Aluminium-doped crystals: change in volume per atom and substitution energy

For 11 aluminium-doped crystals, we collect here the change in volume per atom and substitution energy as obtained from PBEsol calculations carried out in the unnamed plane-wave code.

```
crystal     crystal structure                      defect  change in volume (%)  substitution energy (eV)
SiO2                   C222_1  Al-doped, cell of 36 atoms                   4.4                     2.638
Ti3SiC2              P6_3/mmc  Al-doped, cell of 48 atoms                   0.7                     0.524
Ge15Sn                   P3m1  Al-doped, cell of 48 atoms                   0.0                     0.260
Si3Ge3Sn2                  Cm  Al-doped, cell of 32 atoms                   0.5                     0.068
Ni3IrSi3Ge                 Pm  Al-doped, cell of 32 atoms                   0.3                     0.062
Ir4SiGe3                   R3  Al-doped, cell of 32 atoms                   0.3                    -0.479
NiPt3Si4                   Pm  Al-doped, cell of 32 atoms                   0.3                    -0.581
Ge3N4                    P31c  Al-doped, cell of 28 atoms                   0.3                    -0.778
Ga2S3                    P6_1  Al-doped, cell of 30 atoms                   0.0                    -0.905
BaNiO2                   Cmcm  Al-doped, cell of 32 atoms                   0.3                    -2.537
MgInAg2F7                Imma  Al-doped, cell of 44 atoms                  -2.7                    -4.304
```

Among these crystals, Al-doped SiO2 has the highest substitution energy, at 2.638 eV, while Al-doped MgInAg2F7 has the lowest, at -4.304 eV. Crystals with a higher substitution energy tend to have a larger change in volume per atom as well. Not every pair follows this pattern. Although Al-doped Ge15Sn has a higher substitution energy than Al-doped NiPt3Si4, 0.260 eV versus -0.581 eV, its change in volume per atom of 0.0 % is smaller than that of Al-doped NiPt3Si4, which is 0.3 %. The mean substitution energy is 0.372 eV among the 6 crystals that contain silicon and -1.653 eV among the remaining ones.